The table lists degree of spin polarisation near the Fermi level, maximum atomic spin moment and density of states near the Fermi level for 17 crystals that contain platinum, calculated with PBE in SIESTA 5.4.2. Before these runs, all structures were relaxed using PBEsol. Only the mean atomic mass is not computed here. It is derived from the formula.

<table>
<tr><th>crystal</th><th>structure</th><th>degree of spin polarisation (%)</th><th>max. spin moment of an atom (μB)</th><th>DOS within 0.2 eV of the Fermi level (states/eV per atom)</th><th>mean atomic mass (u)</th></tr>
<tr><td>Ni2Pt</td><td>Immm</td><td>71.45</td><td>0.706</td><td>1.46</td><td>104</td></tr>
<tr><td>Ni3Pt</td><td>Imm2</td><td>78.81</td><td>0.720</td><td>1.80</td><td>93</td></tr>
<tr><td>AlCo2Pt</td><td>Pmmm</td><td>66.23</td><td>1.200</td><td>1.17</td><td>85</td></tr>
<tr><td>Co2Ni2Pt</td><td>R3m</td><td>72.94</td><td>1.736</td><td>1.21</td><td>86</td></tr>
<tr><td>CoNiPt</td><td>P4/nmm</td><td>67.02</td><td>1.773</td><td>1.20</td><td>104</td></tr>
<tr><td>CoNi2Pt</td><td>R-3m</td><td>71.84</td><td>1.795</td><td>1.19</td><td>93</td></tr>
<tr><td>Co2Ni2PdPt</td><td>P3m1</td><td>72.43</td><td>1.819</td><td>1.18</td><td>89</td></tr>
<tr><td>FeCo2Pt</td><td>Pmmm</td><td>62.65</td><td>2.671</td><td>0.94</td><td>92</td></tr>
<tr><td>Fe6CoPt</td><td>P4/mmm</td><td>42.12</td><td>2.761</td><td>0.56</td><td>74</td></tr>
<tr><td>Fe5Ni2Pt3</td><td>P4/mmm</td><td>49.85</td><td>2.898</td><td>0.67</td><td>98</td></tr>
<tr><td>FePt2Mo</td><td>P4/mmm</td><td>29.88</td><td>2.957</td><td>0.61</td><td>135</td></tr>
<tr><td>Fe2CoPt2Ir3</td><td>Pmm2</td><td>14.35</td><td>3.012</td><td>0.97</td><td>142</td></tr>
<tr><td>MnCoNi5Pt</td><td>Pmmm</td><td>38.67</td><td>3.098</td><td>1.25</td><td>75</td></tr>
<tr><td>FeCoPt2</td><td>Heusler</td><td>82.79</td><td>3.102</td><td>1.37</td><td>126</td></tr>
<tr><td>FeNiPt2</td><td>P4/mmm</td><td>53.34</td><td>3.118</td><td>0.77</td><td>126</td></tr>
<tr><td>CrPtTe4</td><td>P-3m1</td><td>14.81</td><td>3.191</td><td>0.29</td><td>126</td></tr>
<tr><td>FePd2Pt</td><td>Heusler</td><td>25.98</td><td>3.358</td><td>0.76</td><td>116</td></tr>
</table>

Where the degree of spin polarisation near the Fermi level is higher, the density of states near the Fermi level is higher in most cases. AlCo2Pt and MnCoNi5Pt run against this: AlCo2Pt has the higher degree of spin polarisation near the Fermi level (66.23 % against 38.67 %), yet its density of states near the Fermi level is lower, 1.17 states/eV per atom against 1.25 states/eV per atom. Mean density of states near the Fermi level: 0.83 states/eV per atom for the 8 crystals that contain iron, 1.19 states/eV per atom for the rest.